# Computed maximum atomic spin moment, formation energy and volume per atom for crystals that contain nickel

Each row is one of 12 crystals that contain nickel, and the columns give its maximum atomic spin moment, formation energy and volume per atom as calculated with PBE+U using VASP.

```
crystal      structure  max. spin moment of an atom (μB)  formation energy (eV/atom)  volume per atom (Å³)
Gd3Mg2Ni6        Im-3m                               7.0                       -0.30                 17.19
BaNi2Ge2O8         P-3                               2.1                       -1.82                 16.62
Gd4Ni2PtC5        C2/m                               6.9                       -0.31                 15.88
Rb2LiNi3F12       C2/m                               1.1                       -2.37                 14.21
Mn8CoNiO10          P1                               4.6                       -1.78                 13.69
LiLa4NiO8         Cmmm                               1.0                       -3.20                 13.14
GdNi9Si2      I4_1/amd                               6.9                       -0.47                 12.28
Sr3V2NiO9        P-3m1                               1.8                       -2.70                 11.97
Gd2NiRuO6       P2_1/c                               6.8                       -2.62                 11.88
InNi2SbO6           R3                               1.8                       -1.69                 11.46
MgFeNi4O8        F-43m                               4.2                       -1.45                 10.43
MgNi7O8         P4/mmm                               1.8                       -1.44                  9.44
```

The largest maximum atomic spin moment in the table belongs to Gd3Mg2Ni6 (7.0 μB), the smallest to LiLa4NiO8 (1.0 μB). There is a clear tendency in the table. Crystals whose formation energy is higher usually have a maximum atomic spin moment that is larger. Not every pair follows this. For MgNi7O8 and Gd2NiRuO6 the formation energy is -1.44 eV/atom and -2.62 eV/atom, and the maximum atomic spin moment is 1.8 μB and 6.8 μB, so MgNi7O8 has the higher formation energy but the smaller maximum atomic spin moment. Take the 4 crystals that contain gadolinium. Their mean maximum atomic spin moment is 6.9 μB, against 2.3 μB for the others.